Table of formation energy and mean nearest-neighbour distance for crystals that contain platinum

For 11 crystals that contain platinum we calculated the formation energy and mean nearest-neighbour distance with PBEsol, using the unnamed plane-wave code, and the results are collected in the following table.

```
crystal            formation energy (eV/atom)  mean nearest-neighbour distance (Å)
Ba6Pt5O15 (R32)                       −1.6446                                 2.16
Pd2Pt2SiGe (Cm)                       −0.5779                                 2.44
Pt2SiGe (Pmn2_1)                      −0.6175                                 2.46
PdPt3SiGe3 (Pm)                       −0.5644                                 2.46
Ti2PtMoSi4 (Pm)                       −0.5486                                 2.47
Mn3Fe2Ni4Pt3 (Pm)                     −0.0810                                 2.54
AlCuPt (P3m1)                         −0.3447                                 2.54
ThPt2Si2 (I4/mmm)                     −1.0726                                 2.58
FeNi4Pt3 (I4/mmm)                     −0.1074                                 2.58
Fe3Co5Pt8 (Amm2)                      −0.1184                                 2.63
PtRu2W (Heusler)                       0.2028                                 2.66
```

As a rule of thumb for this table, the formation energy is higher in crystals whose mean nearest-neighbour distance is larger. The tendency does not hold everywhere. Compare ThPt2Si2 and Ti2PtMoSi4: the mean nearest-neighbour distance is 2.58 Å for ThPt2Si2 and 2.47 Å for Ti2PtMoSi4, while the formation energy is −1.0726 eV/atom for ThPt2Si2 and −0.5486 eV/atom for Ti2PtMoSi4, so the formation energy of ThPt2Si2 is lower. A similar exception appears for Fe3Co5Pt8 and Mn3Fe2Ni4Pt3. Here the mean nearest-neighbour distance of Fe3Co5Pt8 is larger, 2.63 Å against 2.54 Å for Mn3Fe2Ni4Pt3, but the formation energy of Fe3Co5Pt8 is lower: −0.1184 eV/atom compared with −0.0810 eV/atom. The largest mean nearest-neighbour distance belongs to PtRu2W (2.66 Å). The smallest mean nearest-neighbour distance belongs to Ba6Pt5O15 (2.16 Å).